**Poisson's ratio, bulk modulus, minimum optical phonon frequency and shear modulus: values for crystals that contain chlorine**

This table collects calculated Poisson's ratio, bulk modulus, minimum optical phonon frequency and shear modulus for 9 crystals that contain chlorine. All values come from PET-OMat-S+D3(BJ) calculations carried out in UPET.

\begin{tabular}{lrrrrr}
\hline
crystal & structure & Poisson's ratio & bulk modulus (GPa) & min. optical phonon at Γ (cm⁻¹) & shear modulus (GPa) \\
\hline
ZrHfP2Cl2 & Pm & 0.23 & 33.49 & 90 & 22 \\
K2CuCl4 & P4/mmm & 0.25 & 14.89 & 67 & 9 \\
CdSCl & P2\_1/m & 0.37 & 51.21 & 54 & 14 \\
ScTaCl8 & P2 & 0.28 & 12.27 & 44 & 6 \\
HfVCl8 & P2 & 0.30 & 11.97 & 41 & 5 \\
TiBrCl & P4/nmm & 0.23 & 54.76 & 35 & 37 \\
InAgCl4 & C2/m & 0.30 & 18.23 & 32 & 8 \\
TiPbI3Cl3 & P3 & 0.30 & 8.42 & 29 & 4 \\
TaBiCl8 & P2 & 0.30 & 9.52 & 27 & 4 \\
\hline
\end{tabular}

There is a general tendency for the bulk modulus to be higher in crystals with a higher shear modulus. Compared with CdSCl, ZrHfP2Cl2 has the higher shear modulus (22 GPa against 14 GPa) and yet the lower bulk modulus (33.49 GPa against 51.21 GPa).